The minimum optical phonon frequencies given here for 9 crystals that contain oxygen are computed values. They come from SevenNet-0 calculations carried out with SevenNet. The mean atomic mass is not a calculated result. It follows directly from the chemical formula.

| crystal | structure | min. optical phonon at Γ (cm⁻¹) | mean atomic mass (u) |
|---|---|---|---|
| PbZrO3 | Amm2 | −66.85 | 69.28 |
| YCrO3 | R3c | 114.30 | 37.78 |
| TaNbAg2O6 | P4/mmm | −140.81 | 58.56 |
| ZrHfNb2O8 | P-4m2 | 24.50 | 48.63 |
| K3TaNb2O9 | P4/mmm | −192.25 | 41.87 |
| Ba3GaPO7 | P6_3mc | −80.39 | 52.06 |
| In6AsPO8 | P23 | −116.82 | 57.68 |
| MgO2 | Pa-3 | 169.71 | 18.77 |
| BaCaTi2O6 | I-42m | −168.74 | 36.91 |

The minimum optical phonon frequency of MgO2 is the highest in this set, at 169.71 cm⁻¹. At the other end, K3TaNb2O9 has a minimum optical phonon frequency of −192.25 cm⁻¹. Within this set, the mean atomic mass does not follow the minimum optical phonon frequency in any evident way. Negative values in the phonon table stand for imaginary frequencies. An imaginary frequency shows that the structure is not stable in this form.